# Computed values: density and mean nearest-neighbour distance of crystals of space group Pmm2

Below you will find 14 crystals of space group Pmm2. Their density and mean nearest-neighbour distance were calculated with PET-MAD-S 1.6, and UPET 0.3.1 was the program used. Unlike the other columns, the mean atomic mass comes from the formula alone, not from the calculations.

```
crystal      density (g/cm³)  mean nearest-neighbour distance (Å)  mean atomic mass (u)
HfTi2WO8                 4.6                               1.8861                 48.84
Nb2O5                    5.1                               1.9106                 37.97
InCuSeS                  5.3                               2.3891                 72.35
Al2GaInAsP3              3.8                               2.3985                 50.79
Ge7Pb                    5.9                               2.5034                 89.45
GaIn3As4                 5.5                               2.5515                 89.23
ZnCdTeSe                 5.6                               2.5819                 96.09
NbW3Si3Ge               11.1                               2.6016                100.16
Zr3Ti4NbSi8              5.0                               2.6119                 48.92
Ti2TaMoSi4               6.8                               2.6262                 60.62
Al3GaSb4                 4.7                               2.7066                 79.71
Na2AgAuTeSe              6.5                               2.8824                 92.90
Ag3Au                   12.3                               2.8987                130.15
SnPbSe2                  6.9                               2.9626                120.96
```

Among these crystals, Ag3Au has the highest density (12.3 g/cm³). The lowest value, 3.8 g/cm³, is found for Al2GaInAsP3. One trend stands out: when the mean atomic mass is higher, the density is in most cases higher too.

Looking closely, Al2GaInAsP3 and Nb2O5 do not fit the pattern. The mean atomic mass is 50.79 u for Al2GaInAsP3 and 37.97 u for Nb2O5, while the density is 3.8 g/cm³ for Al2GaInAsP3 and 5.1 g/cm³ for Nb2O5, so the density of Al2GaInAsP3 is lower. Although the atoms of Al2GaInAsP3 are heavier than those of Nb2O5, they take up more room (22.3 Å³ against 12.4 Å³ per atom). Density is mean atomic mass over volume per atom, and here the larger volume outweighs the larger mass, so Al2GaInAsP3 is less dense.

Remember that some of these crystals exist only on paper, and calculations of this kind do not show whether all of them can be made.